Calculated density and volume per atom for crystals of space group C2

The table lists density and volume per atom for 11 crystals of space group C2. All values were calculated with PBE in VASP.

| crystal | density (g/cm³) | volume per atom (Å³) |
|---|---|---|
| Nb4AsN3 | 7.9 | 12.76 |
| SiSn2PbO8 | 5.9 | 14.15 |
| Zn2GeP2I2 | 4.3 | 28.38 |
| SiGeO4 | 2.8 | 16.12 |
| Li2HfMoO6 | 5.1 | 12.59 |
| TaNbCN | 11.1 | 11.24 |
| ScGaN2 | 5.5 | 10.74 |
| W2MoSiGe5 | 10.4 | 15.14 |
| ScAlN2O8 | 2.8 | 11.10 |
| ZrWS4 | 3.7 | 29.78 |
| Nb4As3N | 7.8 | 16.20 |

The crystals that contain niobium, 3 of them, have a mean density of 8.9 g/cm³. For those that do not, it is 5.1 g/cm³. Here the density of a crystal does not help to predict its volume per atom. To find the density, take the mean atomic mass in u, divide by the volume per atom in Å³, and multiply by 1.6605. The unit is then g/cm³. With PBE, expect volumes a little above measured values and densities a little below.